**The maximum gap near the Fermi level and maximum atomic spin moment of point defects in crystals that contain oxygen**

The table lists 18 point defects in crystals that contain oxygen with their maximum gap near the Fermi level and maximum atomic spin moment. All values were calculated with r2SCAN in VASP 6.6.1.

| crystal | crystal structure | defect | max. gap near the Fermi level (eV) | max. spin moment of an atom (μB) |
|---|---|---|---|---|
| CsClO3 | P2_1/m | 12.5% Se | 4.74 | 0.2 |
| KClO3 | P2_1/m | Te-doped, cell of 40 atoms | 4.47 | 0.2 |
| ZrGeO4 | I4_1/a | Ta-doped, cell of 24 atoms | 3.53 | 0.7 |
| ThO2 | Pnma | Th vacancy, cell of 23 atoms | 3.17 | 0.7 |
| LiO | P6_3/mmc | Li vacancy (site 1 of 2), cell of 31 atoms | 2.85 | 0.1 |
| Na2CrO4 | Cmcm | Li interstitial, cell of 29 atoms | 2.62 | 0.8 |
| ZrHf3O8 | P-42m | Hf vacancy (site 1 of 2), cell of 23 atoms | 2.58 | 0.7 |
| Sc2O3 | C2/m | N-doped, cell of 30 atoms | 2.30 | 0.5 |
| Ni2SiO4 | spinel | Nb-doped, cell of 28 atoms | 1.98 | 1.6 |
| Li2NbBiO6 | R3 | Hf-doped, cell of 40 atoms | 1.90 | 0.1 |
| LaAlO3 | R-3c | 12.5% Ni | 1.84 | 1.0 |
| Ta2O5 | C2/c | 12.5% Ir | 1.56 | 1.1 |
| Zn4GeSnO8 | F-43m | Zn vacancy, cell of 27 atoms | 1.44 | 0.2 |
| In2Ge2O7 | Fd-3m | B-doped, cell of 44 atoms | 1.27 | 0.4 |
| B6O | R-3m | 12.5% N | 1.05 | 0.4 |
| Ba2NbGaO6 | P4/mmm | Ba vacancy, cell of 29 atoms | 1.04 | 0.3 |
| GeSn3O8 | R-3 | Sn vacancy, cell of 23 atoms | 0.78 | 0.6 |
| Ba6Ni5O15 | R32 | Co-doped, cell of 26 atoms | 0.61 | 1.7 |

The maximum gap near the Fermi level is largest for CsClO3 with 12.5% Se (4.74 eV) and smallest for Co-doped Ba6Ni5O15 (0.61 eV). In this table, the maximum gap near the Fermi level and the maximum atomic spin moment show no clear relation.